Formation energy and minimum direct gap computed for crystals of two elements

I calculated the formation energy and minimum direct gap of 20 crystals of two elements with PBE+D4, using CP2K, and the values are collected in the table below. Keep in mind that the mean atomic mass is not a computed result. It is fixed by the composition.

| crystal | structure | mean atomic mass (u) | formation energy (eV/atom) | minimum direct gap (eV) |
|---|---|---|---|---|
| MgF2 | rutile | 20.8 | -3.517 | 6.58 |
| LiCl | rock salt | 21.2 | -1.988 | 6.47 |
| KCl | CsCl type | 37.3 | -2.051 | 5.19 |
| NaCl | rock salt | 29.2 | -1.942 | 4.98 |
| SrO | rock salt | 51.8 | -2.811 | 3.52 |
| LiH | rock salt | 4.0 | -0.486 | 3.14 |
| SrO | NiAs type | 51.8 | -2.720 | 3.04 |
| CdF2 | rutile | 50.1 | -2.188 | 2.87 |
| BP | wurtzite | 20.9 | -0.506 | 2.79 |
| SrO | P6_3/mmc | 51.8 | -2.729 | 2.67 |
| AgBr | rock salt | 93.9 | -0.497 | 2.59 |
| AgI | rock salt | 117.4 | -0.452 | 2.49 |
| HgO | P3_221 | 108.3 | -0.326 | 1.19 |
| HgF2 | rutile | 79.5 | -1.380 | 1.08 |
| CdTe | zinc blende | 120.0 | -0.366 | 0.75 |
| CdSe | wurtzite | 95.7 | -0.552 | 0.60 |
| AgP2 | P2_1/c | 56.6 | -0.042 | 0.59 |
| AgSb2 | P2_1/c | 117.1 | 0.158 | 0.57 |
| Sb2S3 | C2/m | 67.9 | -0.320 | 0.53 |
| CdSe5 | Pmn2_1 | 84.5 | 0.078 | 0.40 |

MgF2 comes out on top in minimum direct gap at 6.58 eV, while CdSe5 sits at the bottom with 0.40 eV. As far as I can see, formation energy tends to drop as minimum direct gap rises in this set. NaCl and SrO (P6_3/mmc) don't fit the trend. Although NaCl has the larger minimum direct gap (4.98 eV versus 2.67 eV), its formation energy is higher: -1.942 eV/atom against -2.729 eV/atom. A further case is LiH compared with HgF2. With 3.14 eV against 1.08 eV, LiH has a larger minimum direct gap, though its formation energy is higher, at -0.486 eV/atom for LiH and -1.380 eV/atom for HgF2. If I take only the 3 crystals that contain chlorine, the minimum direct gap averages 5.55 eV. The others average 2.08 eV. MgF2 and LiCl have nearly the same minimum direct gap (6.58 eV and 6.47 eV), but their formation energies differ clearly: -3.517 eV/atom and -1.988 eV/atom.